Calculated mean nearest-neighbour distance and density of states near the Fermi level of crystals that contain vanadium

Here we summarize SCAN calculations in VASP 6.6.1 of the mean nearest-neighbour distance and density of states near the Fermi level for 12 crystals that contain vanadium.

| crystal | structure | mean nearest-neighbour distance (Å) | DOS within 0.2 eV of the Fermi level (states/eV per atom) |
|---|---|---|---|
| TiVSi2 | Pmmm | 2.5290 | 0.6 |
| TiNbVN3 | P3m1 | 2.1088 | 0.5 |
| NbV | CsCl type | 2.7208 | 1.8 |
| TiVC | P4/nmm | 2.0246 | 0.7 |
| VFe2Si | Heusler | 2.4119 | 0.7 |
| TaVSi | P4/nmm | 2.4831 | 0.7 |
| VMoSi2 | Pmmm | 2.4929 | 0.6 |
| VS | NiAs type | 2.3748 | 0.7 |
| VWSi2 | Pmmm | 2.5000 | 0.6 |
| V4CN3 | Pm-3m | 2.0554 | 0.8 |
| Ta4VN5 | P-6m2 | 2.1816 | 0.1 |
| V2AlC | R3m | 2.1827 | 0.5 |

Across the table, the density of states near the Fermi level does not follow the mean nearest-neighbour distance in any obvious way.